## Films with (11-20) faces: electron affinity, minimum direct gap and ionisation energy

Given below are electron affinity, minimum direct gap and ionisation energy of 7 films with (11-20) faces, as calculated with vdW-DF using SIESTA. The geometries used here come from an earlier relaxation with PBE.

```
crystal            crystal structure    film  electron affinity (eV)  minimum direct gap (eV)  ionisation energy (eV)
Ga2SbP(11-20)                    R3m   6.2 Å                     4.6                      0.4                    4.87
SiC(11-20)                     P-6m2  10.8 Å                     4.3                      1.2                    5.13
AlBN2(11-20)                    P3m1   5.7 Å                     2.8                      2.4                    5.18
PbSbAsO6(11-20)                 P312  10.4 Å                     4.8                      2.5                    7.25
Ga2In3As4P(11-20)                R3m   8.4 Å                     4.0                      1.0                    5.05
LiTaO3(11-20)                    R3c   7.8 Å                     4.1                      3.0                    7.07
Al2PN(11-20)                     R3m   7.0 Å                     3.8                      1.5                    5.33
```

The minimum direct gap ranges from 0.4 eV for Ga2SbP(11-20) to 3.0 eV for LiTaO3(11-20). A larger minimum direct gap mostly goes with a higher ionisation energy here. Against this trend, the ionisation energy of AlBN2(11-20) (5.18 eV) is lower than that of Al2PN(11-20) (5.33 eV), even though the minimum direct gap of AlBN2(11-20) (2.4 eV) is larger than that of Al2PN(11-20) (1.5 eV).